The table below lists the band gaps of 8 crystals of space group Cm, calculated with PBEsol0 in VASP. The structures were not relaxed in these runs. They had been relaxed earlier with PBEsol. No calculation was needed for the mean atomic mass, which followed from the formula.

```
crystal,band gap (eV),mean atomic mass (u)
Al7As2P3N2,2.2,32.8
MnCdSe2,2.9,81.3
NaLi3Ge8N12,4.9,33.0
AlIn2BP4,1.5,48.9
ZrTi2Pb3O9,4.1,63.5
Li2HgSnSe3S,2.4,75.3
HfSnPb4Sb2O13,3.1,75.1
Na2HgSnSe3S,1.9,79.3
```

The band gap ranged from 1.5 eV for AlIn2BP4 to 4.9 eV for NaLi3Ge8N12. The band gap and the mean atomic mass appeared unrelated for this set.